# Computed lattice parameter c, mean nearest-neighbour distance, elastic constant C33 and elastic constant C11 for selected crystals of the WC type

The table below listed the lattice parameter c, mean nearest-neighbour distance, elastic constant C33 and elastic constant C11 of 9 crystals of the WC type, all calculated with MACE-MPA-0 in MACE.

\begin{tabular}{lrrrr}
\hline
crystal & c (Å) & mean nearest-neighbour distance (Å) & C33 (GPa) & C11 (GPa) \\
\hline
WP & 3.2424 & 2.458 & 611.37 & 422.60 \\
NbC & 2.9081 & 2.286 & 583.66 & 469.26 \\
CoPt & 4.2779 & 2.654 & 357.17 & 390.45 \\
FePd & 4.3539 & 2.689 & 310.66 & 254.18 \\
NiPd & 4.2434 & 2.632 & 301.73 & 259.59 \\
AgMo & 4.9351 & 2.777 & 260.57 & 198.36 \\
CoAg & 4.5981 & 2.720 & 197.44 & 240.31 \\
HfFe & 3.9332 & 2.665 & 166.22 & 52.62 \\
CaEu & 6.4674 & 3.910 & 34.62 & 32.31 \\
\hline
\end{tabular}

At one end of the range stood CaEu, with a mean nearest-neighbour distance of 3.910 Å, the largest mean nearest-neighbour distance in the table. At the other end stood NbC, with 2.286 Å. As a rule, though not without exceptions, the crystals with the larger mean nearest-neighbour distance were also those with the larger lattice parameter c. This did not hold for HfFe and CoPt. Although the mean nearest-neighbour distance was larger for HfFe (2.665 Å) than for CoPt (2.654 Å), the lattice parameter c of HfFe (3.9332 Å) was smaller than that of CoPt (4.2779 Å).